## Results for crystals that contain barium: maximum atomic spin moment and band gap on the k-point mesh

For 12 crystals that contain barium, the maximum atomic spin moment and band gap on the k-point mesh were calculated with r2SCAN in VASP. The values are collected in the following table. Before these calculations, all structures were relaxed with PBE+U. Gaps under 0.1 eV are given as zero.

| crystal | structure | max. spin moment of an atom (μB) | gap on the k-point mesh (eV) |
|---|---|---|---|
| BaMg2V2O8 | R-3 | 0.0 | 3.76 |
| BaFe2Si2O8 | P-3c1 | 4.1 | 2.72 |
| Ba2Sr2Mn2O7 | P2_1/c | 3.6 | 2.12 |
| BaCoC2O6 | C2/m | 2.7 | 1.62 |
| Ba3CoSb2O9 | P6_3/mmc | 2.7 | 1.49 |
| Ba3Co2Si4O14 | C2 | 3.0 | 0.92 |
| BaScFe2O5 | P4/nmm | 3.9 | 0.80 |
| BaMn2B2O7 | P1 | 3.8 | 0.59 |
| BaV2O4 | Pca2_1 | 1.2 | 0.55 |
| BaMn3O6 | C2/m | 3.6 | 0.00 |
| Ba5Mn4MoO15 | Cmmm | 3.6 | 0.00 |
| Ba2MnInO5 | Ima2 | 3.8 | 0.00 |

A mean band gap on the k-point mesh of 0.54 eV is found for the 5 crystals that contain manganese, compared with 1.69 eV for the rest. The values in the table reveal no clear connection between maximum atomic spin moment and band gap on the k-point mesh.